The table below lists the band gaps of 12 crystals that contain tin, calculated with MS2 in VASP 6.6.1. Structural relaxation had been performed separately, with PBEsol, before the values reported here were computed. Mean atomic masses are also listed. They follow from the formula of each crystal rather than from the calculations.

| crystal | structure | band gap (eV) | mean atomic mass (u) |
|---|---|---|---|
| Cu2SnPbTe4 | I-4 | 0.0 | 120 |
| MoSn2 | P6_222 | 0.4 | 111 |
| Cu2AgSn | Amm2 | 0.0 | 88 |
| BaSn2PbO6 | Pmm2 | 1.5 | 68 |
| Hf3SnO8 | P3m1 | 4.2 | 65 |
| HfSnO4 | P-4m2 | 2.1 | 60 |
| GeSnO4 | Cmmm | 1.3 | 43 |
| Zn2GeSnO6 | R3 | 1.6 | 42 |
| CaSnO3 | R-3 | 3.4 | 41 |
| Ge2SnO6 | C222 | 2.9 | 40 |
| Ti3SnO8 | P3m1 | 3.9 | 33 |
| Si2SnO6 | C222 | 3.7 | 30 |

Taken as a group, the 9 crystals that contain oxygen have a mean band gap of 2.7 eV, against 0.1 eV for the rest of the table. Ordering the crystals by mean atomic mass shows that the band gap mostly runs the other way. Those with a higher mean atomic mass usually have a smaller band gap. The trend does not hold for all pairs. The mean atomic mass of Hf3SnO8 is higher than that of Ge2SnO6 (65 u against 40 u), but its band gap is larger (4.2 eV against 2.9 eV).